The table lists the ionisation energy, electron affinity and band gap of 6 films with (001) faces, calculated with PBE in PySCF 2.15.1. Before the present calculations, each structure was relaxed with PBEsol.

| crystal | crystal structure | film | ionisation energy (eV) | electron affinity (eV) | band gap (eV) |
|---|---|---|---|---|---|
| SnS2(001) | Fd-3m | 7.8 Å | 5.89 | 4.883 | 1.009 |
| RuSe2(001) | Pa-3 | 8.9 Å | 4.88 | 4.253 | 0.622 |
| Ge(001) | diamond | 10.0 Å, H-capped | 4.78 | 3.648 | 1.131 |
| PbS(001) | rock salt | 8.9 Å | 4.32 | 3.381 | 0.941 |
| CaS(001) | rock salt | 8.5 Å | 4.84 | 2.287 | 2.554 |
| CsI(001) | rock salt | 7.6 Å | 5.42 | 1.412 | 4.008 |

The band gap ranges from 0.622 eV for RuSe2(001) to 4.008 eV for CsI(001). Crystals with a larger band gap tend to have a smaller electron affinity, though not without exception. SnS2(001) is an exception to this: its band gap is larger than that of RuSe2(001) (1.009 eV against 0.622 eV), yet its electron affinity is larger (4.883 eV against 4.253 eV).